For 14 crystals that contain gallium, the table gives volume per atom, formation energy and band gap as calculated with r2SCAN in the unnamed code. The formula alone fixes the mean atomic mass, so it is not a result of the calculations.

| crystal | volume per atom (Å³) | formation energy (eV/atom) | mean atomic mass (u) | band gap (eV) |
|---|---|---|---|---|
| TaGaGe2 (P6_3mc) | 19.2 | 0.359 | 99 | 0.000 |
| Ga8AuSb (C222) | 19.7 | 0.016 | 88 | 0.000 |
| GaCuTe2 (I4_1/amd) | 22.6 | -0.089 | 97 | 0.000 |
| Zn2GaNO2 (Cmc2_1) | 11.7 | -1.295 | 41 | 1.573 |
| Al2GaInP4 (Pmm2) | 21.6 | -0.587 | 45 | 1.846 |
| GaAg9Sn2 (P-3m1) | 18.3 | 0.044 | 106 | 0.000 |
| GaAuTeSe (P4/mmm) | 22.4 | -0.168 | 118 | 0.000 |
| LuSc3Al2Ga2O12 (R3) | 10.3 | -3.224 | 35 | 5.336 |
| AlGaO3 (R3) | 9.5 | -2.610 | 29 | 4.777 |
| AlGa3P2N2 (Cm) | 15.3 | -0.495 | 41 | 0.717 |
| NaGaSnS4 (I-4) | 26.1 | -0.859 | 49 | 2.893 |
| Li3AlGa2Se3S3 (Cm) | 17.7 | -1.056 | 43 | 1.212 |
| AlGa2InSb4 (P3m1) | 30.5 | -0.213 | 96 | 0.269 |
| Ga3InN4 (P-43m) | 12.3 | -0.460 | 48 | 1.366 |

Formation energy and band gap tend to move in opposite directions, a higher formation energy mostly paired with a smaller band gap. Against this tendency, Al2GaInP4 has a higher formation energy than Li3AlGa2Se3S3 (-0.587 eV/atom against -1.056 eV/atom) and yet a larger band gap (1.846 eV against 1.212 eV). For the 3 crystals that contain oxygen, the mean band gap is 3.895 eV. For the rest it is 0.755 eV. Not all of these crystals need be makeable, and calculations of this kind cannot tell. Some exist only on paper.